The table lists the effective hole mass, effective electron mass and minimum direct gap of 14 crystals of two elements, calculated with PBE+D3 in VASP.

| crystal | structure | hole mass (mₑ) | electron mass (mₑ) | minimum direct gap (eV) |
|---|---|---|---|---|
| Na3P | P6_3/mmc | 0.3 | 0.1 | 0.55 |
| CdSe | wurtzite | 0.2 | 0.1 | 0.62 |
| CdTe | wurtzite | 0.2 | 0.1 | 0.73 |
| CdS | P6_3mc | 0.3 | 0.1 | 1.13 |
| ZnTe | zinc blende | 0.2 | 0.1 | 1.24 |
| AlAs | zinc blende | 0.2 | 0.3 | 1.90 |
| SiSe2 | Ibam | 1.4 | 0.7 | 1.93 |
| Mg3P2 | P-3m1 | 0.3 | 0.3 | 1.95 |
| Li3P | P6_3/mmc | 0.7 | 0.3 | 2.11 |
| Na2Se | antifluorite | 0.8 | 0.2 | 2.15 |
| ZnS | P6_3mc | 0.4 | 0.2 | 2.18 |
| Na2S | antifluorite | 1.0 | 0.3 | 2.62 |
| SrS | rock salt | 0.5 | 0.4 | 2.93 |
| AgCl | rock salt | 0.7 | 0.3 | 3.04 |

The minimum direct gap is largest for AgCl and smallest for Na3P, at 3.04 eV and 0.55 eV. As a rule, where the effective electron mass is larger, the minimum direct gap is larger too. Against this tendency, SiSe2 has a larger effective electron mass than ZnS (0.7 mₑ against 0.2 mₑ) and yet a smaller minimum direct gap (1.93 eV against 2.18 eV). For the 3 crystals that contain cadmium, the mean minimum direct gap is 0.83 eV. For the rest it is 2.05 eV.